We calculated the mean nearest-neighbour distance and c-axis Drude plasma energy of 6 crystals of space group P4/nmm that contain gold with PBEsol, using the unnamed code. The results are collected in the table.

| crystal | mean nearest-neighbour distance (Å) | c-axis Drude plasma energy (eV) |
|---|---|---|
| TiAu | 2.7023 | 3.0 |
| VAu | 2.6394 | 3.3 |
| ZrAu | 2.8495 | 4.1 |
| AuPt | 2.7845 | 4.8 |
| GaAu | 2.5912 | 6.7 |
| MgAu | 2.7380 | 7.1 |

ZrAu came out with the largest mean nearest-neighbour distance, 2.8495 Å, while GaAu had the smallest mean nearest-neighbour distance, 2.5912 Å. In this table, the mean nearest-neighbour distance and the c-axis Drude plasma energy showed no clear relation to each other.